Computed band gap, volume per atom and density of crystals of four elements

For 7 crystals of four elements, I calculated the band gap, volume per atom and density with SCAN in GPAW, and the results are in the table below.

```
crystal,structure,band gap (eV),volume per atom (Å³),density (g/cm³)
Hf2TaCN2,Pm,0.00,11.36,14.080
TaNbAsP,Imm2,0.00,16.42,9.603
GaInSbAs,R3m,0.00,28.29,5.594
AlGaSbAs,R3m,0.71,25.63,4.753
Be2SiGeAs4,I-4,0.83,19.31,4.499
AlInAsP,Pmm2,1.45,23.99,4.287
CaCdAsCl,P-6m2,0.25,28.34,3.851
```

There is a tendency for a larger band gap to come with a lower density. Be2SiGeAs4 doesn't follow this. Its band gap is larger than that of CaCdAsCl (0.83 eV against 0.25 eV), yet its density, 4.499 g/cm³, is higher than the 3.851 g/cm³ of CaCdAsCl.